### Degree of spin polarisation near the Fermi level, maximum atomic spin moment and density of states near the Fermi level of crystals that contain cobalt

Calculations with revPBE in SIESTA 5.4.2 supplied the degree of spin polarisation near the Fermi level, maximum atomic spin moment and density of states near the Fermi level shown for the 9 crystals that contain cobalt in this table. Structural relaxation was done separately, with PBE, prior to the calculations reported here. The column of mean atomic masses is derived from the formulas and is independent of the calculations.

| crystal | structure | degree of spin polarisation (%) | max. spin moment of an atom (μB) | mean atomic mass (u) | DOS within 0.2 eV of the Fermi level (states/eV per atom) |
|---|---|---|---|---|---|
| FeCoPd2 | Cm | 67 | 3.099 | 82 | 0.795 |
| Ba2MnCoO6 | P4/mmm | 25 | 2.491 | 48 | 0.628 |
| ZnCo | P6/mmm | 43 | 1.387 | 62 | 0.666 |
| CoAg | R-3m | 71 | 1.802 | 83 | 0.966 |
| Co2Ru4WMo | P-6m2 | 0 | 1.398 | 100 | 1.120 |
| FeCo3 | Cu3Au type | 69 | 2.602 | 58 | 1.008 |
| CoRh | WC type | 29 | 1.929 | 81 | 1.060 |
| Co5Pd | P-6m2 | 67 | 1.769 | 67 | 0.944 |
| Sc2Co2N3Cl3 | P-6m2 | 41 | 2.176 | 36 | 0.791 |

Of the crystals in the table, CoAg has the highest degree of spin polarisation near the Fermi level, at 71 %, and Co2Ru4WMo has the lowest, at 0 %. Plotted against each other, the maximum atomic spin moment and the degree of spin polarisation near the Fermi level of these crystals scatter without a clear trend. The crystals ZnCo and Co2Ru4WMo have nearly the same maximum atomic spin moment, 1.387 μB and 1.398 μB, but their degree of spin polarisation near the Fermi level differs clearly, at 43 % and 0 %.